Calculations with r2SCAN in the unnamed code have now been completed for 10 crystals that contain silicon, and the table presents the resulting volume per atom and minimum direct gap. It should be stated that the mean atomic mass follows from the formula alone and is not a calculated quantity.

| crystal | structure | mean atomic mass (u) | volume per atom (Å³) | minimum direct gap (eV) |
|---|---|---|---|---|
| ZrSiO4 | I4_1/a | 30.6 | 9.86 | 4.8 |
| Si4SnC5 | I-4 | 29.1 | 11.28 | 2.5 |
| Cd2SiGeN4 | I-4 | 47.7 | 12.38 | 2.0 |
| ZrSi2Ge3N8 | Pm | 34.1 | 12.43 | 2.8 |
| Si7Ge3 | R3m | 41.4 | 20.84 | 1.5 |
| ZnCu2SiSe4 | I-4 | 67.1 | 21.13 | 1.1 |
| Mg3Si2GeP6 | C2 | 32.3 | 21.15 | 0.9 |
| SnSiO4 | P-3m1 | 35.1 | 21.75 | 2.5 |
| YNbSiGeS8 | I-4m2 | 44.9 | 21.97 | 1.0 |
| SiGeSn2 | P2_1/m | 84.5 | 27.93 | 0.2 |

Crystals with a larger minimum direct gap tend to have a smaller volume per atom, although the relation is not strict. One departure from the trend concerns SnSiO4 and Si7Ge3. With a minimum direct gap of 2.5 eV, SnSiO4 lies above Si7Ge3 at 1.5 eV, but its volume per atom, 21.75 Å³, is larger than that of Si7Ge3, 20.84 Å³. Of the crystals in the table, SiGeSn2 has the largest volume per atom, at 27.93 Å³, and ZrSiO4 the smallest, at 9.86 Å³.